Below are the ionisation energy and electron affinity of 10 sheets that contain tellurium. The values are results of PBE calculations carried out with GPAW 26.7.0. Structural relaxation had been carried out beforehand with rev-vdW-DF2.

| crystal | form | ionisation energy (eV) | electron affinity (eV) |
|---|---|---|---|
| VTe2 | single layer | 5.02 | 4.77 |
| Sb4Te3Se3 | 2 layers | 4.76 | 4.39 |
| CdPTe3 | 2 layers | 4.96 | 4.35 |
| PbSb2Te4 | single layer | 5.12 | 4.29 |
| SnSb2Te4 | turned 180°, Te over Te | 4.81 | 4.25 |
| GaTe | 2 layers | 4.88 | 3.95 |
| GeBi2Te4 | parallel, Te over Te | 4.86 | 3.90 |
| MoTe2 | 3 layers | 4.78 | 3.88 |
| WMoTe4 | 2 layers | 4.73 | 3.74 |
| WTe2 | 3 layers | 4.61 | 3.68 |

The electron affinity is largest for VTe2 (4.77 eV) and smallest for WTe2 (3.68 eV). For most crystals in the table, a larger electron affinity corresponds to a higher ionisation energy. Sb4Te3Se3 has a larger electron affinity than GaTe (4.39 eV against 3.95 eV), but its ionisation energy is lower (4.76 eV against 4.88 eV).